### Reading a table of crystals that contain indium: mean nearest-neighbour distance, band gap and transverse speed of sound

The mean nearest-neighbour distance, band gap and transverse speed of sound of 7 crystals that contain indium appear in the table that follows. They come from calculations with PBEsol, carried out in Quantum ESPRESSO. The mean atomic mass column is obtained from the formula alone, not from the computed results.

```
crystal	mean nearest-neighbour distance (Å)	band gap (eV)	transverse speed of sound (km/s)	mean atomic mass (u)
GaInO3 (P6_3/mmc)	1.99	1.52	3.4	46.5
GaInCdSe4 (I-4)	2.48	1.04	1.8	87.5
Sc3InN4 (Cmmm)	2.23	0.71	5.0	38.2
In6Sb5P (Pmm2)	2.73	0.00	2.0	110.7
AlInHgSe4 (I-4)	2.47	0.89	1.7	94.0
AlInCdSe4 (I-4)	2.47	1.38	1.9	81.4
GaIn3N4 (P-43m)	2.04	0.00	3.0	58.8
```

At one end of the range of transverse speeds of sound stands Sc3InN4, with 5.0 km/s. At the other end is AlInHgSe4, with 1.7 km/s. Crystals with a higher transverse speed of sound tend, on the whole, to have a lower mean atomic mass. Compare In6Sb5P with GaInCdSe4: In6Sb5P has the higher transverse speed of sound, 2.0 km/s as against 1.8 km/s, and yet its mean atomic mass (110.7 u) is higher than that of GaInCdSe4 (87.5 u). The 3 crystals that contain selenium have a mean transverse speed of sound of 1.8 km/s, while the others average 3.4 km/s. One should expect band gaps from PBEsol to be somewhat smaller than those found by measurement.